Values of elastic constant C11, elastic constant C12 and Poisson's ratio in crystals that contain zinc

Here we report calculated elastic constant C11, elastic constant C12 and Poisson's ratio for 8 crystals that contain zinc. All values come from PET-OMat-S calculations run in UPET 0.3.1.

| crystal | structure | C11 (GPa) | C12 (GPa) | Poisson's ratio |
|---|---|---|---|---|
| ZnNi2Cu | Heusler | 175 | 154.36 | 0.36 |
| ZnCdO2 | P-4m2 | 158 | 63.50 | 0.37 |
| ZnNiGe2 | P-3m1 | 128 | 82.36 | 0.34 |
| Zn2CuAuGe2 | R3m | 105 | 71.82 | 0.41 |
| Zn2TeSe | P3m1 | 79 | 35.48 | 0.29 |
| ZnCd3Se3S | R3m | 78 | 36.96 | 0.33 |
| ZnTe | R3m | 70 | 30.78 | 0.29 |
| Ac2ZnSn | Heusler | 55 | 35.03 | 0.33 |

Crystals with a higher elastic constant C12 mostly show a higher Poisson's ratio too, although not every pair need follow this. One departure concerns ZnNi2Cu and Zn2CuAuGe2. With 154.36 GPa, ZnNi2Cu has a higher elastic constant C12 than Zn2CuAuGe2 with 71.82 GPa, but its Poisson's ratio is lower: 0.36 compared with 0.41.